# Poisson's ratio and maximum zone-centre phonon frequency without LO shift in crystals of space group P2_1/c

The Poisson's ratio and maximum zone-centre phonon frequency without LO shift of 13 crystals of space group P2_1/c were calculated with SevenNet-0 in SevenNet 0.13.0 and are tabulated below.

| crystal | Poisson's ratio | max. phonon at Γ, no LO shift (cm⁻¹) |
|---|---|---|
| Mg3N2O8 | 0.275 | 977.6 |
| LuTaO4 | 0.222 | 827.6 |
| ScTaO4 | 0.319 | 824.9 |
| Na2CuGe2O6 | 0.293 | 762.1 |
| CdGeN2 | 0.336 | 691.0 |
| HfMoO4 | 0.344 | 690.7 |
| TaNbO4 | 0.358 | 602.2 |
| NbRuO4 | 0.372 | 600.8 |
| SrLa2SnO6 | 0.292 | 587.5 |
| HfTaO4 | 0.367 | 560.6 |
| LuScAl2Se6 | 0.324 | 326.2 |
| MgCoTe4 | 0.352 | 220.1 |
| MgPdTe4 | 0.414 | 188.7 |

Mg3N2O8 has the highest maximum zone-centre phonon frequency without LO shift in the table, at 977.6 cm⁻¹, and MgPdTe4 the lowest, at 188.7 cm⁻¹. The maximum zone-centre phonon frequency without LO shift broadly runs against the Poisson's ratio: crystals whose Poisson's ratio is higher mostly have a lower maximum zone-centre phonon frequency without LO shift. The tendency does not hold for CdGeN2 and SrLa2SnO6: the Poisson's ratio of CdGeN2 is higher (0.336 against 0.292), while its maximum zone-centre phonon frequency without LO shift is higher (691.0 cm⁻¹ against 587.5 cm⁻¹). The Poisson's ratio of TaNbO4 (0.358) is close to that of MgCoTe4 (0.352), while the maximum zone-centre phonon frequency without LO shift is 602.2 cm⁻¹ and 220.1 cm⁻¹ respectively.